# Crystals of space group Cmcm that contain silicon: formation energies

Calculations with PBE in Quantum ESPRESSO 7.5 provide the formation energies of 9 crystals of space group Cmcm that contain silicon, which are given in the table below. The column with the mean atomic mass requires no calculation, since it is determined by the formula alone.

| crystal | mean atomic mass (u) | formation energy (eV/atom) |
|---|---|---|
| MoSiGe | 65.6 | -0.288 |
| LaSi6 | 43.9 | -0.141 |
| TiSi2 | 34.7 | -0.565 |
| Co2NiSi6 | 38.3 | -0.450 |
| Hf3Pd2Si3 | 104.1 | -0.879 |
| Hf3Co2Si3 | 92.2 | -0.829 |
| Hf3Ni2Si3 | 92.1 | -0.868 |
| Hf3Pt2Si3 | 126.2 | -0.995 |
| BaSi6 | 43.7 | -0.093 |

As the mean atomic mass increases, the formation energy mostly decreases. LaSi6 and TiSi2 form an exception: with mean atomic mass values of 43.9 u and 34.7 u, the formation energy of LaSi6 (-0.141 eV/atom) is higher than that of TiSi2 (-0.565 eV/atom). Along Hf3Ni2Si3 -0.868 eV/atom, Hf3Pd2Si3 -0.879 eV/atom, Hf3Pt2Si3 -0.995 eV/atom, where one element descends its group, the formation energy falls steadily.